This table reports the volume per atom and effective electron mass of 15 crystals that contain titanium, calculated with PBE+U using VASP. As for the mean atomic mass, it is fixed by the formula and does not depend on the calculations.

```
crystal     structure  mean atomic mass (u)  volume per atom (Å³)  electron mass (mₑ)
Mg2TiSiO6          R3                    22                   9.8                2.16
TiSiO4         Pmn2_1                    23                   9.5                1.19
TiSi2SnO8          Pm                    29                   9.9                0.88
TiGeO4          F-43m                    31                  24.2                1.91
Zr2TiSiO8       I-4m2                    32                  12.0                2.00
BaTiAl2O6         R32                    34                  11.1                1.03
Sr3Ti2SnO9     P4/mmm                    41                  13.0                0.75
Sr2TiSnO6       Fm-3m                    44                  13.2                0.49
BaSrTiSnO6      F-43m                    49                  13.7                0.49
Ba2TiSnO6       Fm-3m                    54                  13.9                0.48
Hf3TiO8         Pm-3m                    59                  10.6                1.74
BaTiSnPbO6      F-43m                    61                  13.6                0.44
TiSnPb2O6       Fm-3m                    68                  13.3                0.31
HfTiPb2O6        P4mm                    74                  13.8                0.32
HfTiPb2O6       Fm-3m                    74                  13.5                0.27
```

There is a general tendency for the mean atomic mass to be lower where the effective electron mass is larger. This does not hold for Hf3TiO8 compared with Sr3Ti2SnO9. With a larger effective electron mass, 1.74 mₑ versus 0.75 mₑ, Hf3TiO8 nonetheless has a higher mean atomic mass, 59 u versus 41 u. Zr2TiSiO8 and TiSiO4 provide a further exception: with 2.00 mₑ, the effective electron mass of Zr2TiSiO8 is larger than the 1.19 mₑ of TiSiO4, while the mean atomic mass of Zr2TiSiO8, at 32 u, is higher than that of TiSiO4 (23 u). On average, crystals that contain lead (4 of them) show an effective electron mass of 0.34 mₑ, and the others one of 1.19 mₑ.